Screening results: volumes per atom for crystals of space group I-4m2

This table brings together the volumes per atom of 8 crystals of space group I-4m2. The numbers come from calculations with PET-OMat-S in UPET. The column with the mean atomic mass needs no calculation, since it follows from the chemical formula.

| crystal | mean atomic mass (u) | volume per atom (Å³) |
|---|---|---|
| TiSnO4 | 38.43 | 13.09 |
| B3Sb2As | 58.48 | 16.88 |
| Cd2HgSe3 | 110.39 | 30.21 |
| GaIn2N3 | 56.90 | 14.55 |
| CrWCN | 65.46 | 9.71 |
| Cd5Se3S2 | 86.31 | 28.35 |
| Ni3Pt3Si2Ge | 98.90 | 14.67 |
| GaIn2As2P | 80.03 | 26.61 |

The volume per atom spans from 9.71 Å³ for CrWCN up to 30.21 Å³ for Cd2HgSe3. Sorting the table by volume per atom shows that the mean atomic mass mostly increases along with it, in the sense that a larger volume per atom tends to go with a higher mean atomic mass. Compare GaIn2N3 with CrWCN: the volume per atom is larger for GaIn2N3 (14.55 Å³ against 9.71 Å³), while the mean atomic mass is lower (56.90 u against 65.46 u).